# Minimum direct gap and effective electron mass calculated for sheets that contain tellurium

The following table gives minimum direct gap and effective electron mass for 6 sheets that contain tellurium. The values were obtained with LDA, as implemented in SIESTA. The crystal structures were relaxed beforehand with r2SCAN+D3(BJ).

| crystal | form | minimum direct gap (eV) | electron mass (mₑ) |
|---|---|---|---|
| In2TeSe | 2 layers | 0.9 | 0.131 |
| Ga3In3Te2Se4 | single layer | 1.3 | 0.153 |
| GaIn3Te4 | single layer | 1.4 | 0.159 |
| GaTeCl | 3 layers | 2.3 | 0.215 |
| InTe | 2 layers | 1.0 | 0.120 |
| MoTeSe | single layer | 1.3 | 0.589 |

Among these crystals, the minimum direct gap is largest for GaTeCl, at 2.3 eV, and smallest for In2TeSe, at 0.9 eV. As a tendency, the minimum direct gap is larger for the crystals with a larger effective electron mass. The tendency fails for MoTeSe and GaIn3Te4. Although MoTeSe has the larger effective electron mass, 0.589 mₑ against 0.159 mₑ, its minimum direct gap of 1.3 eV is smaller than the 1.4 eV of GaIn3Te4. A mean minimum direct gap of 1.7 eV is found for the 3 crystals that contain gallium, against 1.1 eV for the remaining ones.